Below are Young's modulus and elastic constant C44 of 10 crystals of four elements. All values were calculated with PBEsol in VASP.

\begin{tabular}{lrrr}
\hline
crystal & structure & Young's modulus (GPa) & C44 (GPa) \\
\hline
CsKMgSe2 & P-4m2 & 23.5 & 7.0 \\
CdHg3TeS3 & P3m1 & 38.2 & 11.2 \\
Mg3Zn2CdSe6 & P31m & 47.5 & 14.7 \\
Zn2Cd2TeS3 & P3m1 & 52.5 & 16.2 \\
AlIn5As3N3 & P3m1 & 83.6 & 26.2 \\
TiAlWMo & F-43m & 126.1 & 100.6 \\
ZrTiPd2Sn2 & P-4m2 & 149.5 & 63.1 \\
Al2GaPN2 & P3m1 & 150.8 & 50.9 \\
Sc2Ni2SnTe & R3m & 164.3 & 67.5 \\
Ba3ZrPb2O9 & P-3m1 & 193.0 & 82.8 \\
\hline
\end{tabular}

A higher Young's modulus generally goes with a higher elastic constant C44 here, though not in every case. Al2GaPN2 and TiAlWMo go against this: Al2GaPN2 has the higher Young's modulus (150.8 GPa against 126.1 GPa) but the lower elastic constant C44 (50.9 GPa against 100.6 GPa). Ba3ZrPb2O9 has the highest Young's modulus at 193.0 GPa. CsKMgSe2 has the lowest Young's modulus at 23.5 GPa.

Calculations like these say nothing on whether all the crystals can be made. Some of them exist only on paper.